**Results for fluorine-doped crystals: gap between filled and empty levels and maximum atomic spin moment**

The table lists gap between filled and empty levels and maximum atomic spin moment for 12 fluorine-doped crystals. All values were calculated with PBE in VASP.

```
crystal,crystal structure,defect,gap between filled and empty levels (eV),max. spin moment of an atom (μB)
LiNbMnO4,P4_322,"F-doped, cell of 28 atoms",0.000,4.36
Mn3Cd2O8,P6_3mc,"F-doped, cell of 26 atoms",0.614,3.55
YScTa2O8,P2,"F-doped, cell of 24 atoms",0.349,0.45
SiGeO4,C222_1,"F-doped, cell of 24 atoms",0.890,0.36
LiCoO2,R-3m,"F-doped, cell of 28 atoms",0.294,0.30
LaYGeO5,Pc,"F-doped, cell of 32 atoms",0.589,0.30
Li2PdO2,Immm,"F-doped, cell of 45 atoms",0.195,0.30
Sr2VGaO6,Fm-3m,"F-doped, cell of 40 atoms",0.000,0.30
TiO2,Pbcn,"F-doped, cell of 24 atoms",0.000,0.28
LiO,P6_3/mmc,"F-doped, cell of 32 atoms",0.000,0.25
Y2SiGeO7,Cm,"F-doped, cell of 33 atoms",0.409,0.23
BaBe3O4,P-62c,"F-doped, cell of 64 atoms",0.474,0.06
```

Mean gap between filled and empty levels: 0.629 eV for the 3 crystals that contain germanium, 0.214 eV for the rest. In this table the maximum atomic spin moment and the gap between filled and empty levels show no clear relation.